Computed minimum direct gap, ionisation energy and electron affinity: films that contain zinc

Each row of the table below is one of 11 films that contain zinc. The columns give the minimum direct gap, ionisation energy and electron affinity, which we calculated with HSE06 in VASP. We did not relax the structures in this step. They had already been relaxed with LDA.

| crystal | crystal structure | film | minimum direct gap (eV) | ionisation energy (eV) | electron affinity (eV) |
|---|---|---|---|---|---|
| Zn2Ge2As3P(110) | – | 8 Å, P at the surface | 1.53 | 5.433 | 4.4 |
| ZnGeAs2(110) | – | 8 Å, As at the surface | 1.53 | 5.284 | 4.3 |
| Zn2Ge2BiAs3(110) | – | 8 Å, Bi at the surface | 1.17 | 4.654 | 4.0 |
| InGaZnO4(11-20) | R3m | 4.9 Å | 2.73 | 6.686 | 4.0 |
| HgZnTe2(11-20) | R3m | 8.8 Å | 1.90 | 5.484 | 3.6 |
| Zn2AsBr(11-20) | R3m | 6.1 Å | 2.33 | 5.782 | 3.5 |
| Zn5Be15Te2S18(11-20) | – | 9 Å, Te at the surface | 3.60 | 6.591 | 3.3 |
| ZnSe(110) | zinc blende | 7.9 Å | 3.14 | 6.268 | 3.1 |
| Zn5Se2S3(11-20) | R3m | 7.6 Å | 3.58 | 6.542 | 3.0 |
| ZnTe(110) | zinc blende | 8.5 Å | 2.90 | 5.624 | 2.8 |
| ZnS(11-20) | R3m | 7.5 Å | 4.02 | 6.827 | 2.8 |

Next we compared the minimum direct gap with the ionisation energy. Crystals with a larger minimum direct gap mostly had a higher ionisation energy as well, though not in every case. Not all crystals followed this. Compared with InGaZnO4(11-20), ZnSe(110) had a larger minimum direct gap, 3.14 eV against 2.73 eV, and still a lower ionisation energy, 6.268 eV against 6.686 eV. Of all the crystals, ZnS(11-20) had the largest minimum direct gap (4.02 eV), while Zn2Ge2BiAs3(110) had the smallest (1.17 eV).